**Mean nearest-neighbour distance and band gap for a set of crystals of space group R3m**

For 12 crystals of space group R3m, we calculated the mean nearest-neighbour distance and band gap with AM05 as implemented in SIESTA 5.4.2.

```
crystal    mean nearest-neighbour distance (Å)  band gap (eV)
VPO3                                     1.748          0.000
CsClO3                                   1.880          4.946
Hf3VWC5                                  2.204          0.000
GeSn5C4                                  2.251          0.000
HfSi4Ge4C                                2.268          0.000
SrCu4TeC                                 2.361          0.000
Al2SbAs                                  2.542          0.658
CuBiSe2                                  2.567          0.000
MgCdAsI                                  2.657          0.195
GaAlSb2                                  2.670          0.358
ZnPbTe2                                  2.784          0.745
GeSnPb12                                 2.948          0.000
```

Across the table, the mean nearest-neighbour distance spans from 1.748 Å for VPO3 up to 2.948 Å for GeSnPb12. The data give no clear sign that the mean nearest-neighbour distance depends on the band gap.

With AM05, calculated band gaps usually fall below measured values. The calculations say nothing about whether each of these crystals can be made. Several exist only on paper.